The table below gives calculated values of the band gap and electron affinity for 7 films with (10-10) faces. All calculations used r2SCAN+D4 as implemented in VASP. Prior to these calculations, all structures were relaxed with r2SCAN.

\begin{tabular}{lrrrr}
\hline
crystal & crystal structure & film & band gap (eV) & electron affinity (eV) \\
\hline
SiC(10-10) & wurtzite & 13.3 Å, H-capped & 3.0 & 2.111 \\
CsCdBr3(10-10) & P6\_3/mmc & 19.8 Å & 3.7 & 2.422 \\
Al5GaN6(10-10) & P31m & 14.1 Å & 3.5 & 2.523 \\
CdTe(10-10) & wurtzite & 7.9 Å & 1.8 & 3.758 \\
BP(10-10) & wurtzite & 16.5 Å & 0.6 & 4.421 \\
CdSe(10-10) & wurtzite & 14.9 Å & 1.4 & 4.524 \\
HgS(10-10) & wurtzite & 14.4 Å & 0.5 & 5.197 \\
\hline
\end{tabular}

There is a clear tendency for the electron affinity to be smaller in crystals whose band gap is larger. Exceptions do occur. CsCdBr3(10-10) has a larger band gap than SiC(10-10) (3.7 eV against 3.0 eV), yet its electron affinity is larger (2.422 eV against 2.111 eV). CsCdBr3(10-10) shows the largest band gap in the set, 3.7 eV, and HgS(10-10) the smallest, 0.5 eV.